Here you will find calculated values of the mean nearest-neighbour distance and density of states near the Fermi level for 16 crystals that contain indium. The calculations were done with PBE in VASP. The column with the mean atomic mass is derived from the formula of each crystal rather than calculated.

```
crystal,mean atomic mass (u),mean nearest-neighbour distance (Å),DOS within 0.2 eV of the Fermi level (states/eV per atom)
In3As2N (P3m1),84.7,2.43,0.14
AlInBiAs (P3m1),106.4,2.68,0.17
In3NiAg (P3m1),102.2,2.74,0.29
InCu2 (Amm2),80.6,2.67,0.30
GaIn2S3 (Immm),65.9,2.74,0.32
In2Au3Sb (C2/m),157.1,2.92,0.39
LaInAg2 (Heusler),117.4,3.14,0.41
LiInSnSb2 (P-4m2),96.8,3.00,0.41
InAuSn3 (Cc),133.6,2.90,0.43
InCuO2 (P3m1),52.6,2.09,0.45
InSbTe2Se (Imm2),114.2,3.04,0.47
In4Ni (Ccce),103.6,2.70,0.50
InAg2SbO5 (P4mm),59.1,2.16,0.54
Sc4AlInIr2 (Pmmm),88.3,2.86,0.56
In3Ni3Sb2 (Pmm2),95.5,2.63,0.63
LiLa2ZnIn2 (P-6m2),96.6,3.04,1.12
```

LiLa2ZnIn2 has the highest density of states near the Fermi level in this set, 1.12 states/eV per atom, while In3As2N has the lowest, 0.14 states/eV per atom. In this table, the mean nearest-neighbour distance and the density of states near the Fermi level show no clear relation to each other.